### Point defects in crystals that contain oxygen: maximum atomic spin moment and maximum gap near the Fermi level

Below are the maximum atomic spin moment and maximum gap near the Fermi level of 12 point defects in crystals that contain oxygen, each obtained from an r2SCAN+rVV10 calculation in the unnamed plane-wave code. Structures: relaxed with PBEsol before these calculations.

```
crystal,crystal structure,defect,max. spin moment of an atom (μB),max. gap near the Fermi level (eV)
ScAl3O6,R3,"F-doped, cell of 40 atoms",0.2,5.667
ZnCdO2,Pmn2_1,"Zn vacancy, cell of 31 atoms",0.3,0.676
Sc2Si2O7,C2/m,"Sc-on-Si antisite, cell of 33 atoms",0.3,4.871
ZnSi2SnO7,C2,"B-doped, cell of 33 atoms",0.3,2.898
Li2CrO4,Cmcm,"Li interstitial, cell of 29 atoms",0.4,2.386
LuScSi2O7,C2,"N-doped, cell of 33 atoms",0.5,3.206
GaInO3,Cm,"Ga vacancy (4-fold site), cell of 29 atoms",0.7,1.192
Zn2PHO5,P-1,"Cu-doped, cell of 36 atoms",0.7,1.859
MgZnCdO3,Cm,"Ni-doped, cell of 36 atoms",1.6,0.532
NiSb2O4,P4_2/mbc,"O vacancy (next to 2 Ni and 1 Sb), cell of 27 atoms",1.6,0.276
KAgO,I4/mmm,"Co-doped, cell of 36 atoms",1.7,0.843
Fe2TeSO8F2,C2,"Mg-doped, cell of 28 atoms",3.9,0.679
```

Where the maximum atomic spin moment is larger, the maximum gap near the Fermi level is usually smaller. Cu-doped Zn2PHO5 runs against this: its maximum atomic spin moment is larger than that of the Zn vacancy in ZnCdO2 (0.7 μB against 0.3 μB), yet its maximum gap near the Fermi level is larger (1.859 eV against 0.676 eV). Of the listed crystals, 3 contain scandium. Their mean maximum gap near the Fermi level is 4.581 eV, against 1.260 eV for the remainder.